We computed the band gap, formation energy and density of 15 crystals that contain barium at the HSE06 level in the unnamed code, and the table gathers the values. The mean atomic mass needs no calculation beyond the formula of each crystal. The calculations do not establish that every crystal in this set can be made. Some exist only on paper.

```
crystal       structure  mean atomic mass (u)  band gap (eV)  formation energy (eV/atom)  density (g/cm³)
BaCaPb4            Pnma                167.70           0.00                       -0.43            8.194
BaW2Se6            C2/m                108.76           1.04                       -0.70            6.316
BaPb3O4            I4mm                102.87           2.84                       -1.41            7.530
BaMgIn3           I-4m2                101.22           0.00                       -0.44            5.678
Ba4PbO5            I4/m                 83.65           3.07                       -2.22            6.809
BaSrHf2O6          Imm2                 67.79           5.49                       -3.45            7.965
KBaHf2O6          Fm-3m                 62.94           0.00                       -2.92            7.229
Ba2ZnWO6          Fm-3m                 61.99           4.59                       -2.50            7.689
Ba2GaIn3O8           P3                 58.35           3.18                       -1.90            5.229
Ba2ZrGeO6        P4/mmm                 53.45           3.47                       -2.79            6.638
Ba2AlGa3O8           P3                 45.63           5.01                       -2.51            4.817
BaSr3O8            Immm                 44.02           4.35                       -1.89            4.981
BaAlGaO4           P6_3                 42.58           5.25                       -2.73            4.579
BaSrCa2Nb2O9      P-3m1                 42.33           4.64                       -2.91            4.496
BaNaTi2O6        P4/mmm                 35.20           0.00                       -2.68            4.857
```

The density and the mean atomic mass largely go together in this set: a higher density usually comes with a higher mean atomic mass. Compare Ba2ZnWO6 and BaW2Se6. Ba2ZnWO6 has the higher density, 7.689 g/cm³ against 6.316 g/cm³, yet the mean atomic mass of Ba2ZnWO6, at 61.99 u, is lower than the 108.76 u of BaW2Se6. Comparing BaW2Se6 with Ba2ZnWO6, the first has heavier atoms but still the lower density. This follows from the room its atoms occupy, 28.6 Å³ per atom rather than 13.4 Å³.